Crystals of space group P3m1 compared by longitudinal speed of sound, mean nearest-neighbour distance and heat capacity at 300 K

The table lists the longitudinal speed of sound, mean nearest-neighbour distance and heat capacity at 300 K of 6 crystals of space group P3m1, all calculated with PET-OMAD-S in UPET.

| crystal | longitudinal speed of sound (km/s) | mean nearest-neighbour distance (Å) | isobaric heat capacity at 300 K (J/(K·mol of atoms)) |
|---|---|---|---|
| MoSi3C4 | 9.066 | 1.899 | 15.54 |
| Si7C | 8.379 | 2.177 | 19.28 |
| Al2GaP3 | 6.867 | 2.362 | 21.16 |
| Si3Sn | 5.728 | 2.417 | 21.47 |
| AlIn3P4 | 5.114 | 2.475 | 22.28 |
| Ga3SbP2 | 4.861 | 2.395 | 22.75 |

The mean nearest-neighbour distance spans from MoSi3C4, at 1.899 Å, to AlIn3P4, at 2.475 Å. A larger mean nearest-neighbour distance usually comes with a higher heat capacity at 300 K here, with some exceptions. Take Si3Sn and Ga3SbP2: the mean nearest-neighbour distance is larger for Si3Sn (2.417 Å against 2.395 Å), but the heat capacity at 300 K is lower (21.47 J/(K·mol of atoms) against 22.75 J/(K·mol of atoms)).